Calculated mean nearest-neighbour distance and surface energy for a set of films with (001) faces

Here are the calculated mean nearest-neighbour distance and surface energy for 14 films with (001) faces, obtained with SevenNet-l3i5 in SevenNet 0.13.0.

| crystal | crystal structure | film | mean nearest-neighbour distance (Å) | surface energy (J/m²) |
|---|---|---|---|---|
| Ni3Se4(001) | C2/m | 15.8 Å | 2.36 | 0.664 |
| FeTe2(001) | Pnnm | 5.8 Å | 2.43 | 0.567 |
| Zr2HfCN2(001) | Immm | 19.6 Å | 2.26 | 1.716 |
| AuSn4(001) | Ccce | 13.0 Å | 2.84 | 0.278 |
| Mg4VO5(001) | I4/m | 6.4 Å | 2.09 | 0.837 |
| ZrO2(001) | P2_1/c | 5.2 Å | 2.01 | 0.997 |
| Sn(001) | P6/mmm | 6.5 Å | 3.06 | 0.152 |
| BaSe(001) | rock salt | 9.8 Å | 3.28 | 0.266 |
| HfN(001) | rock salt | 6.8 Å | 2.22 | 1.376 |
| InN(001) | rock salt | 9.3 Å | 2.32 | 0.626 |
| SnTe(001) | rock salt | 9.6 Å | 3.12 | 0.199 |
| TiAl2(001) | I4_1/amd | 6.0 Å | 2.74 | 1.520 |
| LiGaO2(001) | I4_1/amd | 10.7 Å | 1.99 | 0.992 |
| HfO2(001) | rutile | 8.0 Å | 2.00 | 1.911 |

Of the crystals in the table, HfO2(001) has the highest surface energy, 1.911 J/m², and Sn(001) the lowest surface energy, 0.152 J/m². As a tendency, a higher surface energy goes with a smaller mean nearest-neighbour distance.

Not every pair follows the tendency. Zr2HfCN2(001) has a higher surface energy than LiGaO2(001) (1.716 J/m² against 0.992 J/m²), yet its mean nearest-neighbour distance of 2.26 Å is larger than the 1.99 Å of LiGaO2(001). TiAl2(001) and Mg4VO5(001) do not fit the tendency either. With 1.520 J/m², the surface energy of TiAl2(001) is higher than the 0.837 J/m² of Mg4VO5(001), but the mean nearest-neighbour distance of TiAl2(001) is larger, at 2.74 Å against 2.09 Å. Split the table by whether the crystals contain hafnium: the 3 that do average 1.668 J/m² in surface energy, the others 0.645 J/m².